Table of maximum zone-centre phonon frequency without LO shift, mean nearest-neighbour distance and minimum optical phonon frequency for crystals of space group P4/mmm

We calculated the maximum zone-centre phonon frequency without LO shift, mean nearest-neighbour distance and minimum optical phonon frequency of 9 crystals of space group P4/mmm. The method was PBEsol, and the program was VASP 6.6.1. The mean atomic mass is not a calculated result. It follows from the formula.

```
crystal,"max. phonon at Γ, no LO shift (cm⁻¹)",mean nearest-neighbour distance (Å),mean atomic mass (u),min. optical phonon at Γ (cm⁻¹)
Al7Si,337.15,2.7998,27.1,135
NiPt2W,179.65,2.7005,158.2,76
CdSnTeSe,141.02,2.9637,109.4,-41
AlGaBi2,145.10,3.1858,128.7,-43
TaRuPb2O6,759.99,2.1212,79.2,-72
CsTlF2,191.63,2.8676,93.8,-137
CaTi2SnO6,814.20,2.0867,35.1,-169
CaHfAl2O6,850.88,1.9603,36.9,-215
Ca3ZrTi2O9,835.12,2.0916,30.1,-258
```

The minimum optical phonon frequency ranges from −258 cm⁻¹ for Ca3ZrTi2O9 to 135 cm⁻¹ for Al7Si. The maximum zone-centre phonon frequency without LO shift and the minimum optical phonon frequency tend to move in opposite ways. A higher maximum zone-centre phonon frequency without LO shift usually comes with a lower minimum optical phonon frequency. AlGaBi2 and Al7Si are a counterexample. With 337.15 cm⁻¹ against 145.10 cm⁻¹, Al7Si has the higher maximum zone-centre phonon frequency without LO shift. But its minimum optical phonon frequency is higher: 135 cm⁻¹, against −43 cm⁻¹ for AlGaBi2. Group the crystals that contain calcium. There are 3 of them, with a mean minimum optical phonon frequency of −214 cm⁻¹. The others average −14 cm⁻¹. Imaginary phonon frequencies are written here as negative numbers. If a structure has one, it is not stable in this form.